**Table of band gaps for crystals of space group P1**

We calculated the band gaps of 8 crystals of space group P1 with r2SCAN+D3(BJ), using VASP, and collected the results in the table below. For the structures, we relied on a prior relaxation with PBEsol. The mean atomic mass column is derived from the formula alone and is not part of the computed results.

| crystal | mean atomic mass (u) | band gap (eV) |
|---|---|---|
| Al3GaIn4As4P4 | 64.60 | 1.5 |
| Al4In6SbAs8P | 77.45 | 0.9 |
| MgHgSi2S5O | 45.74 | 1.1 |
| AlGa3In4As4P4 | 69.94 | 1.0 |
| GeSeS | 61.22 | 2.1 |
| SnSeS | 76.58 | 1.8 |
| SiGeN2O | 28.95 | 4.3 |
| SiSeS | 46.37 | 2.9 |

Broadly speaking, the crystals whose mean atomic mass is higher are the ones whose band gap is smaller. The trend does not hold for GeSeS and MgHgSi2S5O. The mean atomic mass is 61.22 u for GeSeS and 45.74 u for MgHgSi2S5O, while the band gap is 2.1 eV for GeSeS, which is larger than the 1.1 eV of MgHgSi2S5O. Going down the group in the series SiSeS 2.9 eV, GeSeS 2.1 eV, SnSeS 1.8 eV, the band gap decreases at every step.